Computed density and mean nearest-neighbour distance for a set of crystals of space group Pmm2

The table below lists the density and mean nearest-neighbour distance of 11 crystals of space group Pmm2, calculated with PET-OMat-S in UPET 0.3.1. The mean atomic mass listed in the table follows from the composition and requires no calculation.

| crystal | mean atomic mass (u) | density (g/cm³) | mean nearest-neighbour distance (Å) |
|---|---|---|---|
| AlGaIn2As2N2 | 63 | 5.5 | 2.180 |
| Hf3Ta5N8 | 97 | 14.6 | 2.217 |
| AlBSbAs | 59 | 4.6 | 2.311 |
| FeCoNiCu | 59 | 8.7 | 2.477 |
| Fe2Co3Ni | 58 | 8.6 | 2.490 |
| NbNi6Mo | 68 | 9.3 | 2.506 |
| InTlPt10AsP | 170 | 16.9 | 2.573 |
| ZrHf5Ni3Pt3Ge6 | 121 | 11.0 | 2.594 |
| Cd4TeS3 | 84 | 4.9 | 2.612 |
| Ti6Al7Co3 | 41 | 4.6 | 2.668 |
| Ru12WMo3 | 105 | 12.3 | 2.688 |

For most of the crystals, a higher density goes together with a higher mean atomic mass. One departure from the trend involves FeCoNiCu and Cd4TeS3: FeCoNiCu has the higher density of the two (8.7 g/cm³ versus 4.9 g/cm³) but the lower mean atomic mass (59 u versus 84 u). Each atom of Cd4TeS3 occupies more volume than in FeCoNiCu (28.438 Å³ against 11.264 Å³). This is the whole reason why Cd4TeS3 is the less dense of the two despite its heavier atoms, since density is the mean atomic mass divided by the volume per atom. Those 3 crystals that contain aluminium show a mean density of 4.9 g/cm³, whereas the others show 10.8 g/cm³.